**Crystals that contain cobalt, maximum lasting d-shell moment and maximum instantaneous d-shell moment**

The following 21 crystals that contain cobalt are listed with their maximum lasting d-shell moment and maximum instantaneous d-shell moment, as calculated in w2dynamics with PBEsol+DMFT. All crystal structures come from a prior relaxation with PBEsol. The calculations assume a paramagnet at 600 K.

| crystal | structure | max. lasting moment of a d shell (μB) | max. instantaneous moment of a d shell (μB) |
|---|---|---|---|
| Mn2CdCo | F-43m | 3.38 | 3.57 |
| Mn5In6Co | Immm | 3.07 | 3.33 |
| CrCo2Ge | Heusler | 2.84 | 3.22 |
| MnCoGe | P6_3/mmc | 2.75 | 3.09 |
| CoO | rock salt | 2.86 | 2.88 |
| Mn5CoSn6 | Immm | 2.38 | 2.85 |
| Ba2CoAg2Se2O2 | I4/mmm | 2.68 | 2.74 |
| MnFe3Co2 | P-3m1 | 2.02 | 2.72 |
| Fe3Co2 | I4/mmm | 2.27 | 2.59 |
| FeCo2Ni | P2/m | 1.98 | 2.45 |
| FeCo3 | Cu3Au type | 1.77 | 2.36 |
| Mn5CoSi6 | Immm | 1.18 | 2.17 |
| CoPd5 | C2/m | 1.92 | 2.02 |
| CoPd | R-3m | 1.85 | 1.95 |
| FeCo | WC type | 0.66 | 1.94 |
| CoAg | P4/mmm | 1.67 | 1.87 |
| Co3Ni4Pt | P2/m | 1.12 | 1.71 |
| TiCoGe | P-62m | 0.24 | 1.61 |
| CoPb | P6/mmm | 0.29 | 1.42 |
| CaCoNiSi2 | I-4m2 | 0.27 | 1.37 |
| CoCN2 | P6_3/mmc | 0.29 | 1.33 |

Crystals with a larger maximum instantaneous d-shell moment mostly have a larger maximum lasting d-shell moment as well. Compare TiCoGe and CoCN2: maximum instantaneous d-shell moment 1.61 μB against 1.33 μB, maximum lasting d-shell moment 0.24 μB against 0.29 μB. Here the larger maximum instantaneous d-shell moment comes with a maximum lasting d-shell moment that is smaller.

Mean maximum lasting d-shell moment: 2.46 μB for the 6 crystals that contain manganese, 1.51 μB for the rest. The maximum lasting d-shell moment of Mn2CdCo, 3.38 μB, is the largest in the table. That of TiCoGe, 0.24 μB, is the smallest.